### Crystals of two elements: Fermi velocity and density of states near the Fermi level

The table contains 11 crystals of two elements together with their Fermi velocity and density of states near the Fermi level, which were calculated with PBE+SOC in VASP. All crystals had first been relaxed with PBEsol, and these structures were then used for the calculations. No calculation was needed for the mean atomic mass, as it was obtained from the formula of each crystal.

| crystal | structure | mean Fermi velocity (×10⁵ m/s) | mean atomic mass (u) | DOS within 0.2 eV of the Fermi level (states/eV per atom) |
|---|---|---|---|---|
| TaN | rock salt | 10.0 | 97 | 0.37 |
| AlPt | I4_1/amd | 9.4 | 111 | 0.20 |
| NbN | rock salt | 8.8 | 53 | 0.44 |
| TaW2 | I4/mmm | 7.6 | 183 | 0.41 |
| LaPd3 | Cu3Au type | 7.5 | 115 | 0.24 |
| HfRh3 | Cu3Au type | 4.3 | 122 | 0.86 |
| LuPd3 | Cu3Au type | 4.1 | 124 | 0.57 |
| ScPd3 | Cu3Au type | 3.7 | 91 | 0.65 |
| PtRh | I4_1/amd | 3.4 | 149 | 1.63 |
| AgPt | I4_1/amd | 2.8 | 151 | 0.61 |
| Zr3Sn | Fm-3m | 2.2 | 98 | 1.45 |

TaN came out with the highest Fermi velocity, 10.0 ×10⁵ m/s, and Zr3Sn with the lowest Fermi velocity, 2.2 ×10⁵ m/s. I found that a higher Fermi velocity usually went together with a lower density of states near the Fermi level. This did not hold for NbN and LaPd3. The Fermi velocity of NbN was higher, 8.8 ×10⁵ m/s against 7.5 ×10⁵ m/s, yet its density of states near the Fermi level was higher, 0.44 states/eV per atom against 0.24 states/eV per atom.